Crystals of space group Cm: minimum direct gap and mean nearest-neighbour distance

The data set covers 13 crystals of space group Cm. Their minimum direct gap and mean nearest-neighbour distance are computed values, from PBEsol calculations run in CP2K.

```
crystal,minimum direct gap (eV),mean nearest-neighbour distance (Å)
Al3Ga2InSb6,0.406,2.6884
ZrTi3O8,2.953,1.8792
Y3Sc2AlN6,0.405,2.2201
Y3Sc2BN6,0.554,2.0094
Zn2PbTe2Se,0.733,2.6413
ZnCdHg2S4,0.241,2.4360
Ga2B3As2N3,0.910,1.7465
GaIn3O6,0.887,2.0324
CsPTeH2O3,2.508,1.6053
InBi3Te5Se,0.638,2.9975
Pt2Sn2SeS7,0.825,2.4335
KPH2SO3,4.591,1.5056
SbAsTe2S,0.391,2.7580
```

There is a broad tendency for a larger minimum direct gap to go with a smaller mean nearest-neighbour distance. InBi3Te5Se and ZnCdHg2S4 go against this tendency. The minimum direct gap of InBi3Te5Se is larger (0.638 eV compared with 0.241 eV), but its mean nearest-neighbour distance, at 2.9975 Å, is larger than the 2.4360 Å of ZnCdHg2S4. Of the crystals listed, KPH2SO3 has the smallest mean nearest-neighbour distance (1.5056 Å) and InBi3Te5Se the largest (2.9975 Å).

Please bear in mind that some of these crystals exist only on paper, and calculations like these do not show which can be made.